Calculated band gaps of crystals with the cubic perovskite structure

Calculations with r2SCAN+SOC in the unnamed plane-wave code give the band gaps of the 7 crystals with the cubic perovskite structure listed in the table below. The mean atomic mass in the table is not a result of the calculations. It follows directly from the formula.

```
crystal  mean atomic mass (u)  band gap (eV)
CsSnI3                    126           0.06
CsPbCl3                    89           1.01
CsHgCl3                    88           0.00
TlCdF3                     75           4.10
SrHfO3                     63           4.29
KTaO3                      54           2.55
CsCaF3                     46           8.01
```

On the whole, the band gap is smaller where the mean atomic mass is higher. This is a tendency, not a strict law. One departure from the rule is found in CsSnI3, whose mean atomic mass of 126 u is higher than the 88 u of CsHgCl3, while its band gap of 0.06 eV is larger than the 0.00 eV of CsHgCl3. The largest band gap in the table belongs to CsCaF3 (8.01 eV), the smallest to CsHgCl3 (0.00 eV).